The table below collects the density and shear modulus for 9 crystals that contain silicon. Every value comes from a MACE-MPA-0 calculation carried out in MACE 0.3.16.

<table>
<tr><th>crystal</th><th>structure</th><th>density (g/cm³)</th><th>shear modulus (GPa)</th></tr>
<tr><td>Ta2VSiC2</td><td>I4mm</td><td>9.81</td><td>97.21</td></tr>
<tr><td>Ta2WMoSi8</td><td>C222</td><td>8.64</td><td>157.47</td></tr>
<tr><td>Pd3RuSi3Ge</td><td>R3</td><td>8.54</td><td>49.18</td></tr>
<tr><td>Co4SiGe3</td><td>R3</td><td>8.36</td><td>90.38</td></tr>
<tr><td>Ta2MoSi6</td><td>I4/mmm</td><td>8.18</td><td>140.50</td></tr>
<tr><td>LaCo2SiGe</td><td>I4mm</td><td>7.14</td><td>67.01</td></tr>
<tr><td>Ga2CuSiN4</td><td>P-6m2</td><td>5.69</td><td>57.65</td></tr>
<tr><td>Co2PdRu2Si10</td><td>R3m</td><td>5.41</td><td>23.40</td></tr>
<tr><td>NiPdSi4</td><td>P4/mmm</td><td>5.13</td><td>22.35</td></tr>
</table>

The shear modulus is highest for Ta2WMoSi8, with 157.47 GPa, and lowest for NiPdSi4, with 22.35 GPa. A higher density mostly goes together with a higher shear modulus in this set, with some exceptions. One departure from this trend is Pd3RuSi3Ge: its density of 8.54 g/cm³ is higher than that of Ta2MoSi6 (8.18 g/cm³), yet its shear modulus, 49.18 GPa, is lower than the 140.50 GPa of Ta2MoSi6. A close match in density does not imply a close match in shear modulus, as the comparison of Ta2WMoSi8 and Pd3RuSi3Ge shows: their densities are 8.64 g/cm³ and 8.54 g/cm³, their shear moduli 157.47 GPa and 49.18 GPa.